Log entry, crystals of three elements: volume per atom and density

We ran vdW-DF-C09 calculations in SIESTA 5.4.2 on 13 crystals of three elements and collected their volume per atom and density in the table below. We list the mean atomic mass for reference only, since it comes from the formula and not from the calculations.

```
crystal	structure	mean atomic mass (u)	volume per atom (Å³)	density (g/cm³)
CdPbO2	P4mm	87.9	16.70	8.741
ZnHgO2	P3m1	74.5	14.32	8.637
HfPtSe4	P2/m	114.9	22.70	8.404
BaPd2P2	P4/mmm	82.4	19.88	6.884
CaPbSe2	P4/mmm	101.3	27.43	6.132
Ge3Sn3N8	Pm	49.0	14.58	5.583
Zr5Al2C3	R-3m	54.6	16.31	5.558
AuO2F6	P-1	38.1	12.53	5.051
SrBrF	P4/nmm	62.2	20.86	4.949
Ge2N2O	Cmc2_1	37.9	13.59	4.624
Mg3VO4	Pm-3m	23.5	9.57	4.076
KZnF3	cubic perovskite	32.3	13.39	4.003
FePS3	C2/m	36.6	18.39	3.304
```

Of all the entries, CaPbSe2 has the largest volume per atom, at 27.43 Å³, and Mg3VO4 has the smallest, at 9.57 Å³. Crystals with a larger volume per atom tend to have a higher mean atomic mass as well, though this is a tendency and not a strict rule.

Take FePS3 (volume per atom 18.39 Å³, mean atomic mass 36.6 u) and ZnHgO2 (volume per atom 14.32 Å³, mean atomic mass 74.5 u). The first has the larger volume per atom, but its mean atomic mass is lower, which goes against the trend. Averaged over the 5 crystals that contain oxygen, the volume per atom is 13.34 Å³, compared with 19.19 Å³ for the remaining ones.